# Results for tin-doped crystals: change in volume per atom and distance to the site's neighbours

The following table holds 13 tin-doped crystals together with their change in volume per atom and distance to the site's neighbours, all calculated by me with r2SCAN in VASP 6.6.1.

| crystal | crystal structure | defect | change in volume (%) | mean distance to neighbours (Å) |
|---|---|---|---|---|
| SrHfSb2Te2 | P4mm | Sn-doped, cell of 24 atoms | -0.24 | 3.0584 |
| Zn3Al5 | P2/m | Sn-doped, cell of 32 atoms | 2.73 | 2.9110 |
| Ti2NbAl9 | C2/m | Sn-doped, cell of 24 atoms | 1.90 | 2.8790 |
| AlGa2In3Sb6 | P3m1 | Sn-doped, cell of 36 atoms | 0.73 | 2.8434 |
| V3Ge | Pm-3n | Sn-doped, cell of 32 atoms | 1.68 | 2.7439 |
| Al3In2Sb2As3 | R3m | Sn-doped, cell of 30 atoms | -0.27 | 2.7021 |
| SrAl2Si2 | P-3m1 | Sn-doped, cell of 30 atoms | 1.25 | 2.6472 |
| Zr2TaC2N | I4/mmm | Sn-doped, cell of 30 atoms | 0.33 | 2.3190 |
| YSc4N5 | C2/m | Sn-doped, cell of 30 atoms | -0.01 | 2.2703 |
| Sc4AlN5 | I4/m | Sn-doped, cell of 30 atoms | 0.14 | 2.2195 |
| HfTiN2 | Pmmn | Sn-doped, cell of 32 atoms | 1.77 | 2.1949 |
| ZnIn4CdO8 | F-43m | Sn-doped, cell of 28 atoms | 0.94 | 2.1126 |
| SiO2 | P3_221 | Sn-doped, cell of 27 atoms | 4.34 | 1.9225 |

- No clear tendency links the change in volume per atom to the distance to the site's neighbours among these crystals.
- Nearly the same distance to the site's neighbours does not mean the same change in volume per atom here: Sn-doped V3Ge has 2.7439 Å and 1.68 %, Sn-doped Al3In2Sb2As3 has 2.7021 Å and -0.27 %.
- The distance to the site's neighbours is largest for Sn-doped SrHfSb2Te2, with 3.0584 Å, and smallest for Sn-doped SiO2, with 1.9225 Å.